Table of change in volume per atom and distance to the site's neighbours for point defects in crystals that contain gallium

We calculated the change in volume per atom and distance to the site's neighbours of 9 point defects in crystals that contain gallium with PET-OMAD-S. The calculations were run in UPET 0.3.1, and the results are collected in the table below.

```
crystal    crystal structure                                           defect  change in volume (%)  mean distance to neighbours (Å)
Al4GaAs5                  Cm                                         12.5% Cd                  2.05                             2.60
AlGaAsN                 P3m1                                         11.1% Zn                 -0.07                             2.25
Ga5AsP4                 Imm2                                           10% Si                 -0.92                             2.29
GaAlN2                  R-3m                                          6.25% C                  0.81                             2.03
GaInSe2               Pmn2_1                                         12.5% Pb                 -1.07                             2.84
GaN                 wurtzite  12.5% O, +2% biaxial strain in the (0001) plane                  0.60                             2.04
Ga3AsPN                 P3m1                       Sn-doped, cell of 24 atoms                  1.56                             2.56
Ga5Sb3As2                R3m                       Sn-doped, cell of 30 atoms                  0.10                             2.58
Al2GaAs2P                 Cm                                           25% Te                  2.97                             2.67
```

The change in volume per atom ranges from -1.07 % for GaInSe2 with 12.5% Pb to 2.97 % for Al2GaAs2P with 25% Te. For these crystals the distance to the site's neighbours and the change in volume per atom appear unrelated, at least in any way that is clear from the table. The distance to the site's neighbours hardly differs between Al4GaAs5 with 12.5% Cd and Sn-doped Ga5Sb3As2, at 2.60 Å and 2.58 Å. Their changes in volume per atom, 2.05 % and 0.10 %, differ clearly.